### Crystals of space group P2/m and their calculated density and volume per atom

Gathered in the table are 11 crystals of space group P2/m, together with their density and volume per atom as calculated with VASP using r2SCAN+D3(BJ). The mean atomic mass given in the table is not a calculated result but follows directly from the chemical formula.

```
crystal	mean atomic mass (u)	density (g/cm³)	volume per atom (Å³)
TaMoSe2S2	83.16	6.9	20.01
TaReSn2S8	71.75	5.5	21.60
Pt2TeSe3	125.78	9.6	21.83
HfTiSe2S2	74.74	5.6	22.07
ZrHfS4	66.33	4.8	22.95
NbAlAs2Br2	71.59	5.2	23.05
TiPtTe2S2	93.71	6.6	23.54
Ga4TeSe3	80.43	5.1	26.04
ZrHfTe2Se2	113.81	6.7	28.33
Sb4Te5Se	120.40	6.3	31.85
BiSbTe3	142.71	7.0	33.92
```

At one end of the range of densities stands Pt2TeSe3 with 9.6 g/cm³, at the other ZrHfS4 with 4.8 g/cm³. The data suggest that the mean atomic mass is generally higher in crystals whose density is higher. A counterexample is provided by TaMoSe2S2, whose density is higher than that of Sb4Te5Se (6.9 g/cm³ against 6.3 g/cm³) while its mean atomic mass is lower (83.16 u against 120.40 u). The atoms of Sb4Te5Se are heavier on average than those of TaMoSe2S2, yet Sb4Te5Se is the less dense crystal. The explanation lies in the volume per atom, which is 31.85 Å³ for Sb4Te5Se and only 20.01 Å³ for TaMoSe2S2. TaMoSe2S2 and BiSbTe3 have nearly the same density, 6.9 g/cm³ and 7.0 g/cm³, but clearly different mean atomic masses, 83.16 u and 142.71 u. The 6 crystals that contain tellurium have a mean density of 6.9 g/cm³, compared with 5.6 g/cm³ for the remainder. It should be kept in mind that such calculations cannot establish whether every one of these crystals can actually be made, and some are known only on paper.